# Calculated band gaps of crystals of space group C2/m

I ran PBE+U calculations in SIESTA for 10 crystals of space group C2/m, and the table below gives the band gaps that came out of them. The crystal structures themselves had been relaxed beforehand with PBE. The mean atomic mass in the table is not a result of the calculations but follows directly from the formula.

| crystal | band gap (eV) | mean atomic mass (u) |
|---|---|---|
| NaCuO2 | 0.7 | 29.63 |
| NaCu7O4 | 0.9 | 44.32 |
| V2Cu2O7 | 1.9 | 31.00 |
| TiSi3O8 | 2.3 | 21.68 |
| Mg2Ti3O8 | 2.9 | 24.63 |
| Si3SnO8 | 2.9 | 27.58 |
| Nb2NiSnO8 | 2.9 | 40.93 |
| Si3GeO8 | 3.4 | 23.74 |
| HfTiO4 | 3.5 | 48.39 |
| MgTiO3 | 3.8 | 24.03 |

Between the band gap and the mean atomic mass I can see no clear relation in this table. If you separate out the 3 crystals that contain copper, their mean band gap is 1.2 eV, against 3.1 eV for the remaining ones.